Listed are 7 crystals of two elements with their mean nearest-neighbour distance, density of states at the Fermi level and density, all calculated with r2SCAN+SOC as implemented in the unnamed plane-wave code.

| crystal | mean nearest-neighbour distance (Å) | DOS at the Fermi level (states/eV per atom) | density (g/cm³) |
|---|---|---|---|
| WP (WC type) | 2.456 | 0.36 | 12.34 |
| TaP (WC type) | 2.532 | 0.15 | 11.16 |
| CoTe (NiAs type) | 2.600 | 0.66 | 8.98 |
| MgZn2 (cubic Laves) | 2.720 | 0.21 | 5.35 |
| ZrZn2 (cubic Laves) | 2.745 | 1.53 | 7.45 |
| MgAg3 (P6_3/mmc) | 2.906 | 0.22 | 8.28 |
| MgSn3 (P6_3/mmc) | 3.238 | 0.54 | 6.21 |

The density tends to run against the mean nearest-neighbour distance: a larger mean nearest-neighbour distance usually comes with a lower density. MgAg3 and MgZn2 go against this tendency: MgAg3 has the larger mean nearest-neighbour distance (2.906 Å against 2.720 Å), yet its density is higher (8.28 g/cm³ against 5.35 g/cm³). The mean nearest-neighbour distance of MgSn3, 3.238 Å, is the largest mean nearest-neighbour distance listed, while that of WP, 2.456 Å, is the smallest mean nearest-neighbour distance.